### Table of change in volume per atom and distance to the site's neighbours for point defects in crystals that contain boron

For 10 point defects in crystals that contain boron, we calculated the change in volume per atom and distance to the site's neighbours with PBEsol, using VASP 6.6.1. The results are collected in the table below.

```
crystal   crystal structure                                           defect  change in volume (%)  mean distance to neighbours (Å)
B2AsN                  C2/m     25% O, +3% biaxial strain in the (010) plane                 0.950                            1.563
CoNiB2                 Amm2                                            25% C                -0.764                            1.648
WB2                P6_3/mmc                                          12.5% N                 2.307                            1.703
NbB2                 P6/mmm  25% C, +1.2% biaxial strain in the (0001) plane                 0.235                            1.809
HfB2                 P6/mmm                        N-doped, cell of 24 atoms                -0.576                            1.826
LuBO3                  R-3c                                           25% Zn                 3.873                            1.831
B6P5N                    Cm                       Ge-doped, cell of 48 atoms                 2.441                            2.021
Cr2AlB2                Cmmm                                            25% V                 2.199                            2.183
Ga2InBP4               Pmm2                                         12.5% Zn                -0.549                            2.299
MoB2                 P6/mmm                                         12.5% Nb                 0.657                            2.406
```

The largest change in volume per atom belongs to LuBO3 with 25% Zn, at 3.873 %. The smallest belongs to CoNiB2 with 25% C, at -0.764 %. No clear tendency links the distance to the site's neighbours to the change in volume per atom in this table.